Here we have 8 crystals that contain hydrogen, and the table gives their maximum zone-centre phonon frequency without LO shift, mean nearest-neighbour distance, minimum direct gap and minimum optical phonon frequency as we calculate them with r2SCAN in VASP 6.6.1.

| crystal | max. phonon at Γ, no LO shift (cm⁻¹) | mean nearest-neighbour distance (Å) | minimum direct gap (eV) | min. optical phonon at Γ (cm⁻¹) |
|---|---|---|---|---|
| AgH (wurtzite) | 975 | 1.9435 | 2.5 | 52 |
| BaH2 (Pnma) | 982 | 2.6654 | 3.8 | 59 |
| MgH2 (Pnma) | 1304 | 1.9782 | 4.1 | 130 |
| CaMgFeH6 (F-43m) | 1839 | 1.7495 | 2.2 | 163 |
| AlH2F (P4/mmm) | 2021 | 1.7129 | 4.5 | 242 |
| AlH3 (R-3c) | 2072 | 1.7060 | 3.2 | 332 |
| BaH2 (fluorite) | 770 | 2.7395 | 2.4 | 537 |
| SrH2 (fluorite) | 884 | 2.5375 | 3.3 | 625 |

BaH2 (fluorite) has the largest mean nearest-neighbour distance in the table, 2.7395 Å, and AlH3 has the smallest, 1.7060 Å. Maximum zone-centre phonon frequency without LO shift and mean nearest-neighbour distance tend to pull in opposite directions here: a higher maximum zone-centre phonon frequency without LO shift usually comes with a smaller mean nearest-neighbour distance. Take BaH2 (Pnma) and AgH. The maximum zone-centre phonon frequency without LO shift of BaH2 (Pnma) is higher, 982 cm⁻¹ against 975 cm⁻¹, but its mean nearest-neighbour distance, 2.6654 Å, is larger than that of AgH, 1.9435 Å. The maximum zone-centre phonon frequency without LO shift doesn't separate AgH from BaH2 (Pnma) (975 cm⁻¹ against 982 cm⁻¹), but the mean nearest-neighbour distance does: 1.9435 Å against 2.6654 Å.